Crystals that contain zirconium: calculated mean nearest-neighbour distance and formation energy

For 17 crystals that contain zirconium, the mean nearest-neighbour distance and formation energy were calculated with revPBE using SIESTA 5.4.2, and the results are collected in the table below.

```
crystal             mean nearest-neighbour distance (Å)  formation energy (eV/atom)
ZrCu (Cm)                                          2.67                       -0.11
ZrV3Si2Ge2 (Pm)                                    2.52                       -0.30
Zr2InNiAu (Cmmm)                                   2.72                       -0.50
ZrTi2NiSi4 (Pm)                                    2.45                       -0.53
Zr2Nb2WC5 (R-3m)                                   2.26                       -0.60
ZrHf3Si2Ge2 (Pm)                                   2.64                       -0.71
ZrHfCo4Si4 (Cmmm)                                  2.39                       -0.74
ZrPt (CsCl type)                                   2.91                       -0.93
ZrTaNb2N4 (R3m)                                    2.22                       -1.22
ZrN (P6_3/mmc)                                     2.19                       -1.66
Zr5HfN8 (R-3m)                                     2.15                       -1.66
Zr2HfN4 (Imma)                                     2.14                       -1.67
Zr2SN2 (Immm)                                      2.27                       -1.71
ZrTiN2 (R-3m)                                      2.21                       -1.76
ZrTiPb2O6 (P4/mmm)                                 2.17                       -2.36
ZrHfN2F2 (P-4m2)                                   2.26                       -2.41
ZrWO5 (I4mm)                                       1.89                       -2.47
```

As a rule, though not in every case, the formation energy is higher where the mean nearest-neighbour distance is larger. For ZrHfN2F2 and Zr5HfN8 the pattern is reversed: ZrHfN2F2 has the larger mean nearest-neighbour distance (2.26 Å vs 2.15 Å) but the lower formation energy (-2.41 eV/atom vs -1.66 eV/atom).